The following values of the band gap, density and mean nearest-neighbour distance refer to 8 crystals that contain gallium and were obtained from r2SCAN calculations performed with GPAW.

```
crystal     structure  band gap (eV)  density (g/cm³)  mean nearest-neighbour distance (Å)
GaInCdSe4         I-4            1.7             5.31                                2.486
CeGa2Pd2       P4/nmm            0.0             8.64                                2.649
Ga3AsP2          P3m1            1.7             4.49                                2.385
Al2GaSbAs2      I-4m2            1.4             4.38                                2.509
ZnAlGaS4          I-4            3.5             3.29                                2.280
GaAs        NiAs type            0.0             6.27                                2.676
Li2Ga        P6_3/mmc            0.0             2.87                                2.650
Ga2InSb2P       I-4m2            0.3             5.29                                2.576
```

A tendency can be seen for the mean nearest-neighbour distance to be smaller in those crystals whose band gap is larger.